For 8 tin-doped crystals, the distance to the site's neighbours, maximum gap near the Fermi level and change in volume per atom were calculated with PBE using VASP 6.6.1, and the results are given in the table.

| crystal | crystal structure | defect | mean distance to neighbours (Å) | max. gap near the Fermi level (eV) | change in volume (%) |
|---|---|---|---|---|---|
| Al5Ga2InN8 | P-42m | Sn-doped, cell of 32 atoms | 2.0915 | 1.9 | 3.594 |
| Li4Zn4AsP3 | P-43m | Sn-doped, cell of 48 atoms | 2.6306 | 0.7 | 1.416 |
| MgZnO2 | P3m1 | Sn-doped, cell of 36 atoms | 2.2983 | 1.2 | 2.394 |
| GaInO3 | R32 | Sn-doped, cell of 40 atoms | 2.1328 | 1.2 | 0.938 |
| ScAl2InO6 | R3 | Sn-doped, cell of 40 atoms | 2.0970 | 2.9 | 3.850 |
| Al5As4P | R3m | Sn-doped, cell of 30 atoms | 2.6959 | 1.3 | 2.160 |
| Ca3SbN | Pm-3m | Sn-doped, cell of 35 atoms | 3.4331 | 0.3 | 0.223 |
| Al6SbAs4P | Cm | Sn-doped, cell of 24 atoms | 2.7046 | 0.4 | 2.164 |

The change in volume per atom is largest for Sn-doped ScAl2InO6 (3.850 %) and smallest for Sn-doped Ca3SbN (0.223 %). In most cases, the maximum gap near the Fermi level is larger where the change in volume per atom is larger. One deviation is seen for Sn-doped Al6SbAs4P compared with Sn-doped GaInO3: the change in volume per atom is larger for Sn-doped Al6SbAs4P (2.164 %) than for Sn-doped GaInO3 (0.938 %), whereas the maximum gap near the Fermi level of Sn-doped Al6SbAs4P (0.4 eV) is smaller than that of Sn-doped GaInO3 (1.2 eV). The 4 crystals that contain aluminium have a mean change in volume per atom of 2.942 %, compared with 1.243 % for the remaining crystals.